I computed mean nearest-neighbour distance and density for 12 crystals of four elements with PBEsol, using SIESTA. The results are in the table. The mean atomic mass is not a calculated result. It follows from the formula.

\begin{tabular}{lrrrr}
\hline
crystal & structure & mean nearest-neighbour distance (Å) & mean atomic mass (u) & density (g/cm³) \\
\hline
Hg4Te2SeS & Cm & 2.642 & 146.1 & 7.9 \\
Ba2TiTaO6 & Fm-3m & 2.180 & 59.9 & 7.6 \\
VCo2NiSi2 & Pmn2\_1 & 2.298 & 47.3 & 6.9 \\
Hf2SiGeTe8 & Pmmm & 2.786 & 123.2 & 6.7 \\
Ga2AgAuS4 & P222\_1 & 2.350 & 71.6 & 5.6 \\
ZnBe2CdO4 & Pm & 1.751 & 32.5 & 5.5 \\
ZnCu2GeSe4 & I-4 & 2.401 & 72.6 & 5.5 \\
MgZnCdO3 & Cm & 2.012 & 41.7 & 5.2 \\
Ga4As2PN & P-42m & 2.200 & 59.2 & 5.1 \\
AlGaAsN & P3m1 & 2.098 & 46.4 & 4.7 \\
Na2CoSiO4 & C2/m & 1.974 & 24.6 & 4.3 \\
NaAlBrN & R3m & 2.120 & 36.0 & 2.6 \\
\hline
\end{tabular}

Crystals with a larger mean nearest-neighbour distance mostly have a higher mean atomic mass too. VCo2NiSi2 and Ba2TiTaO6 go against this. VCo2NiSi2 has the larger mean nearest-neighbour distance (2.298 Å against 2.180 Å), yet its mean atomic mass is lower: 47.3 u against 59.9 u. The mean nearest-neighbour distance ranges from 1.751 Å for ZnBe2CdO4 to 2.786 Å for Hf2SiGeTe8.